**Computed density of states near the Fermi level and work function of films that contain nickel**

For 9 films that contain nickel, the density of states near the Fermi level and work function were obtained from LDA calculations carried out in Quantum ESPRESSO 7.5, and the results are compiled below. All calculations were carried out on structures previously relaxed with r2SCAN.

```
crystal          crystal structure    film  DOS within 0.2 eV of the Fermi level (states/eV per atom)  work function (eV)
La2InNi2(100)               P4/mbm  11.3 Å                                                       0.79                 2.9
TiAl2CoNi2(010)               Amm2   8.1 Å                                                       0.78                 4.8
HfCoNiSi2(100)              P4/nmm   7.4 Å                                                       0.77                 4.8
NiSi(001)                    P2_13   8.9 Å                                                       0.31                 5.0
TiNi3(111)              Cu3Au type   4.1 Å                                                       1.17                 5.0
NiIrSi2(100)                Pmn2_1   6.9 Å                                                       0.53                 5.1
Ni3Ge(111)              Cu3Au type  10.2 Å                                                       1.12                 5.2
NiSi2P3(100)                  Imm2   5.2 Å                                                       0.50                 5.4
Ni3S2(0001)                    R32   9.3 Å                                                       0.89                 5.6
```

The density of states near the Fermi level and the work function of the listed crystals do not appear to be correlated in any clear way. Similar densities of states near the Fermi level are obtained for La2InNi2(100) and TiAl2CoNi2(010) (0.79 states/eV per atom against 0.78 states/eV per atom), whereas their work functions are clearly distinct (2.9 eV against 4.8 eV).